The table lists the density of states near the Fermi level, density, Drude plasma energy and product of resistivity and mean free path of 7 crystals of two elements, which we calculate with LDA in VASP.

```
crystal,structure,DOS within 0.2 eV of the Fermi level (states/eV per atom),density (g/cm³),Drude plasma energy (eV),resistivity × mean free path (×10⁻¹⁶ Ω m²)
TaP,WC type,0.1,11.496,2.20,47.871
Pt3Sn,Cu3Au type,0.3,18.425,2.41,30.004
NiMo,P4/mmm,1.1,10.280,7.17,5.266
TiW,Cmmm,1.3,12.595,7.29,4.887
NbMo2,CdI2 type,0.5,9.985,8.38,6.562
NbV,CsCl type,1.8,7.936,8.72,3.488
RhIr,R-3m,1.1,18.012,9.99,3.554
```

In most cases, the crystal with the larger product of resistivity and mean free path has the lower density of states near the Fermi level. Compared with RhIr, TiW has a larger product of resistivity and mean free path (4.887 ×10⁻¹⁶ Ω m² against 3.554 ×10⁻¹⁶ Ω m²) but a higher density of states near the Fermi level (1.3 states/eV per atom against 1.1 states/eV per atom), contrary to the trend. Close agreement in product of resistivity and mean free path, 3.488 ×10⁻¹⁶ Ω m² for NbV and 3.554 ×10⁻¹⁶ Ω m² for RhIr, comes with a clear difference in density of states near the Fermi level, 1.8 states/eV per atom and 1.1 states/eV per atom.

Calculations with LDA usually underestimate volumes slightly, which makes the densities slightly too high.